Listed are 19 point defects in crystals that contain nitrogen together with their change in volume per atom and distance to the site's neighbours. The numbers come from calculations with rSCAN, run in VASP 6.6.1.

| crystal | crystal structure | defect | change in volume (%) | mean distance to neighbours (Å) |
|---|---|---|---|---|
| InN | wurtzite | 25% Si | 14.27 | 2.58 |
| ZrTiN2 | R-3m | 25% W | -2.52 | 2.17 |
| Hf3TiN4 | R-3m | 25% C | 2.16 | 2.26 |
| ZrHf2Ti2N5 | I4/mmm | 20% O | -0.11 | 2.25 |
| Ta2W3CN4 | P-6m2 | S-doped, cell of 40 atoms | 1.55 | 2.32 |
| Hf4Nb2CN5 | P-3m1 | 20% O | 0.28 | 2.29 |
| Sc2AlN3 | P2/m | 16.7% C | 2.18 | 2.21 |
| ScAlGaN3 | P3m1 | 16.7% S | 11.09 | 2.36 |
| TiTaNbN3 | P-6m2 | 16.7% Bi | 3.34 | 2.39 |
| Hf4CN3 | R-3m | 16.7% B | 2.59 | 2.32 |
| Y2Sc2InN5 | I4/mmm | 20% C | 2.15 | 2.36 |
| Hf4TiN5 | R-3m | 20% C | 1.54 | 2.21 |
| Li5GaTeN2 | P4/mmm | Sb-doped, cell of 36 atoms | -1.07 | 2.90 |
| Y2Sc3N5 | I4/mmm | 10% O | -0.64 | 2.32 |
| YSc3In3N7 | R3m | 14.3% O | 3.45 | 2.56 |
| Ti6C5N | P-3m1 | 16.7% Hf | 3.87 | 2.25 |
| Hf3TiCN3 | P4mm | 8.33% Nb | -0.53 | 2.25 |
| ScAl2InN4 | I-4 | 25% Cd, −1% biaxial strain in the (001) plane | 5.35 | 2.21 |
| Al6GaN7 | R3m | 16.7% Hg | 7.32 | 2.27 |

At 14.27 %, InN with 25% Si tops the table in change in volume per atom, while ZrTiN2 with 25% W sits at the bottom with -2.52 %. Knowing the change in volume per atom of a crystal here tells you little about its distance to the site's neighbours, because the two do not track each other in any clear way. If you separate out the 4 crystals that contain aluminium, their mean change in volume per atom comes to 6.49 %. The remaining crystals have a mean of 2.02 %.